# The elastic constant C11, bulk modulus and maximum zone-centre phonon frequency without LO shift of crystals of space group P-6m2

The table below lists the elastic constant C11, bulk modulus and maximum zone-centre phonon frequency without LO shift of 14 crystals of space group P-6m2. I calculated all values with PBEsol in VASP.

| crystal | C11 (GPa) | bulk modulus (GPa) | max. phonon at Γ, no LO shift (cm⁻¹) |
|---|---|---|---|
| BaPdAs | 121.4 | 68.07 | 211.25 |
| SiC | 475.2 | 199.93 | 887.47 |
| Ta2W3CN4 | 643.6 | 373.51 | 711.18 |
| CaZnO2 | 143.3 | 111.97 | 526.17 |
| Zr3Hf | 155.8 | 102.27 | 145.48 |
| AlGaIn2O6 | 289.1 | 191.68 | 717.17 |
| Sr2Au2AsP | 161.2 | 68.16 | 198.78 |
| TiWN2 | 662.1 | 340.90 | 626.56 |
| KAgMo2C2 | 187.3 | 113.96 | 626.51 |
| Lu2GaInO6 | 265.6 | 173.65 | 685.66 |
| VSnH | 207.6 | 134.55 | 1172.88 |
| CuAgBi2O4 | 130.2 | 103.28 | 669.46 |
| RbSr2AsI2 | 39.4 | 23.35 | 169.23 |
| BaNaAs | 60.4 | 30.64 | 237.09 |

I see a general tendency for the maximum zone-centre phonon frequency without LO shift to be higher when the bulk modulus is higher. It is a tendency, not a law. TiWN2 and VSnH break the pattern. With 340.90 GPa, TiWN2 has the higher bulk modulus (against 134.55 GPa for VSnH), while its maximum zone-centre phonon frequency without LO shift of 626.56 cm⁻¹ is lower than the 1172.88 cm⁻¹ of VSnH. A second exception involves Zr3Hf and BaNaAs: Zr3Hf has the higher bulk modulus (102.27 GPa against 30.64 GPa), yet its maximum zone-centre phonon frequency without LO shift of 145.48 cm⁻¹ is lower than the 237.09 cm⁻¹ of BaNaAs. For Zr3Hf and CuAgBi2O4, the bulk moduli of 102.27 GPa and 103.28 GPa are practically the same, while the maximum zone-centre phonon frequencies without LO shift of 145.48 cm⁻¹ and 669.46 cm⁻¹ differ clearly. Of all the crystals in the table, VSnH has the highest maximum zone-centre phonon frequency without LO shift, 1172.88 cm⁻¹. The lowest maximum zone-centre phonon frequency without LO shift, 145.48 cm⁻¹, belongs to Zr3Hf.